The table below lists the density and volume per atom of 20 crystals of two elements, calculated with PBE in VASP. The column for mean atomic mass needs no calculation, since it follows from the chemical formula.

| crystal | density (g/cm³) | volume per atom (Å³) | mean atomic mass (u) |
|---|---|---|---|
| FePt3 (P-6m2) | 17.9 | 14.9 | 160.3 |
| Ta2Ag (R-3m) | 14.3 | 18.2 | 156.6 |
| YbAs (rock salt) | 8.4 | 24.5 | 124.0 |
| TiOs (NiAs type) | 13.0 | 15.2 | 119.0 |
| ScTe2 (fluorite) | 5.5 | 30.4 | 100.1 |
| NiRu2 (cubic Laves) | 10.0 | 14.5 | 86.9 |
| Cd4S3 (P-43m) | 5.2 | 25.0 | 78.0 |
| FeMo (rock salt) | 8.9 | 14.2 | 75.9 |
| Sc2Mo (antifluorite) | 4.5 | 22.8 | 62.0 |
| Ca3As2 (Cmmm) | 2.2 | 41.5 | 54.0 |
| SbS4 (Im-3m) | 3.5 | 23.5 | 50.0 |
| ZnS (P-1) | 3.8 | 21.3 | 48.7 |
| NiSi (P4/mmm) | 6.3 | 11.4 | 43.4 |
| Ga2F3 (P-3m1) | 4.5 | 14.5 | 39.3 |
| ScAl3 (P6_3/mmc) | 3.0 | 17.4 | 31.5 |
| KF (Cmcm) | 2.5 | 19.3 | 29.0 |
| Si3C (P-4m2) | 2.7 | 14.9 | 24.1 |
| Si2N (I4/mmm) | 2.9 | 13.4 | 23.4 |
| LiCl (I4/mcm) | 1.6 | 22.5 | 21.2 |
| AlN (CsCl type) | 3.8 | 8.9 | 20.5 |

The density is highest for FePt3 and lowest for LiCl, with values of 17.9 g/cm³ and 1.6 g/cm³. Where the density is higher, the mean atomic mass is mostly higher as well. AlN goes against this trend. Its density is higher than that of Ca3As2, 3.8 g/cm³ against 2.2 g/cm³. Yet its mean atomic mass is lower, 20.5 u against 54.0 u. Even with heavier atoms, Ca3As2 ends up less dense than AlN, because its volume per atom of 41.5 Å³ exceeds the 8.9 Å³ of AlN. Since density is mean atomic mass over volume per atom, the larger volume decides the outcome.